Listed: minimum direct gap, formation energy, minimum optical phonon frequency and maximum zone-centre phonon frequency without LO shift of 10 crystals that contain germanium. All values were calculated with PBEsol in VASP.

| crystal | minimum direct gap (eV) | formation energy (eV/atom) | min. optical phonon at Γ (cm⁻¹) | max. phonon at Γ, no LO shift (cm⁻¹) |
|---|---|---|---|---|
| La2MgGeO6 (R-3) | 4.6 | -2.984 | 26 | 707 |
| Zr2SiGeO8 (Cmm2) | 2.5 | -2.777 | -26 | 824 |
| HfGeO4 (P4/nbm) | 4.0 | -2.711 | 125 | 793 |
| CaTi2GeO6 (Fm-3m) | 1.9 | -2.660 | -231 | 884 |
| Cd4SiGeO8 (P3m1) | 1.0 | -1.597 | 20 | 880 |
| Hf5GeN8 (F-43m) | 0.8 | -1.493 | 61 | 820 |
| CsRbGe2Br6 (Pm) | 3.1 | -1.204 | 14 | 220 |
| Ru2SiGe (P2_1) | 0.3 | -0.495 | 136 | 428 |
| MgGeAs2 (I-42d) | 0.7 | -0.231 | 62 | 288 |
| Si5Ge6Sn (C2) | 0.5 | 0.034 | 71 | 401 |

The largest minimum direct gap in the table is found for La2MgGeO6 (4.6 eV), the smallest for Ru2SiGe (0.3 eV). The formation energy and the minimum direct gap tend to move in opposite directions.

CsRbGe2Br6 and CaTi2GeO6 run against this. CsRbGe2Br6 has the higher formation energy (-1.204 eV/atom against -2.660 eV/atom), but its minimum direct gap, 3.1 eV, is larger than the 1.9 eV of CaTi2GeO6. Averaged over the 5 crystals that contain oxygen, the minimum direct gap is 2.8 eV. Over the remaining crystals it is 1.1 eV. Similar formation energy, different minimum direct gap: HfGeO4 has -2.711 eV/atom and 4.0 eV, CaTi2GeO6 has -2.660 eV/atom and 1.9 eV.

Imaginary phonon frequencies are recorded in the table with a negative sign. Any such entry shows that the structure is not stable in this form. These results do not establish that every crystal listed can be made. Some have been described only on paper.